Here we look at 8 crystals of space group P2/m. Their Young's modulus, formation energy and bulk modulus were calculated in MACE 0.3.16 with MACE-MPA-0, and the table below shows the results.

\begin{tabular}{lrrr}
\hline
crystal & Young's modulus (GPa) & formation energy (eV/atom) & bulk modulus (GPa) \\
\hline
Li5PCl2 & 26.02 & -1.25 & 27.31 \\
TaNb7C8 & 463.31 & -0.56 & 340.54 \\
ZrMo3N4 & 398.26 & -0.56 & 338.97 \\
Al2CoCu & 151.34 & -0.19 & 129.80 \\
MnCoSn2 & 143.78 & -0.07 & 88.60 \\
NbMo & 181.56 & -0.06 & 246.71 \\
AlAgPt2Mo12 & 210.45 & -0.01 & 267.70 \\
CrNiPdPt & 194.02 & 0.02 & 169.22 \\
\hline
\end{tabular}

The formation energy ranges from -1.25 eV/atom for Li5PCl2 up to 0.02 eV/atom for CrNiPdPt. A plot of the Young's modulus against the formation energy would show the points scattered without a clear trend.